Results on densities for crystals of space group P-6m2

Calculations with VASP at the PBE level have now been completed for 11 crystals of space group P-6m2, and the table gives their densities. Unlike the other columns, the mean atomic mass comes from the formula and not from the calculations.

| crystal | mean atomic mass (u) | density (g/cm³) |
|---|---|---|
| GeSbTe3 | 115.44 | 5.0 |
| InBiSe4 | 106.61 | 6.9 |
| RuMo3 | 97.23 | 10.4 |
| CdHgS2 | 94.28 | 5.7 |
| HoMoN2 | 72.22 | 7.2 |
| Li2Mo3Sb | 70.58 | 3.2 |
| NbCuP2 | 54.60 | 5.9 |
| MgCdO | 50.90 | 4.9 |
| Al4Ni | 33.32 | 3.7 |
| K3AlO2 | 29.38 | 2.3 |
| B5As2 | 29.13 | 3.5 |

For density, the range runs from 2.3 g/cm³ for K3AlO2 up to 10.4 g/cm³ for RuMo3. Where the mean atomic mass is higher, the density is usually higher too. The trend does not hold for GeSbTe3 and HoMoN2. Although GeSbTe3 has the higher mean atomic mass (115.44 u against 72.22 u), its density is lower: 5.0 g/cm³ against 7.2 g/cm³. The lower density of GeSbTe3 compared with HoMoN2 comes from the volume per atom, 38.6 Å³ against 16.8 Å³. That outweighs the heavier atoms of GeSbTe3, since density is mean atomic mass divided by volume per atom. For the rest of the table the mean density is 4.7 g/cm³, whereas the 3 crystals that contain molybdenum average 6.9 g/cm³.

Calculations with PBE tend to give slightly larger volumes than measured, and hence slightly lower densities.